Minimum direct gaps for crystals of space group Cm: calculated values

The table below gives the minimum direct gaps of 11 crystals of space group Cm, as calculated with PBE+D3(BJ) in GPAW. Structural relaxation had been carried out beforehand with PBE. Unlike the other columns, the mean atomic mass follows from the formula and not from the calculations.

<table>
<tr><th>crystal</th><th>mean atomic mass (u)</th><th>minimum direct gap (eV)</th></tr>
<tr><td>Al2SiGeO7</td><td>24</td><td>3.314</td></tr>
<tr><td>Ga2SiGeO7</td><td>32</td><td>2.326</td></tr>
<tr><td>Al2GaInO6</td><td>33</td><td>2.019</td></tr>
<tr><td>Al3GaIn2N6</td><td>39</td><td>1.451</td></tr>
<tr><td>Al2Ga5InN8</td><td>39</td><td>1.672</td></tr>
<tr><td>In2SiGeO7</td><td>40</td><td>2.132</td></tr>
<tr><td>Ga3InO6</td><td>42</td><td>1.323</td></tr>
<tr><td>Al2GaIn3N6</td><td>46</td><td>0.816</td></tr>
<tr><td>LuGa3O6</td><td>48</td><td>2.154</td></tr>
<tr><td>Al2GaInSb4</td><td>91</td><td>0.200</td></tr>
<tr><td>MgZn3Te4</td><td>91</td><td>1.183</td></tr>
</table>

Where the mean atomic mass is higher, the minimum direct gap is mostly smaller. This does not hold for LuGa3O6 and Al3GaIn2N6. The mean atomic mass of LuGa3O6 is higher (48 u against 39 u), but its minimum direct gap is larger, at 2.154 eV against 1.451 eV. The largest minimum direct gap in the table is found for Al2SiGeO7 (3.314 eV), and the smallest for Al2GaInSb4 (0.200 eV).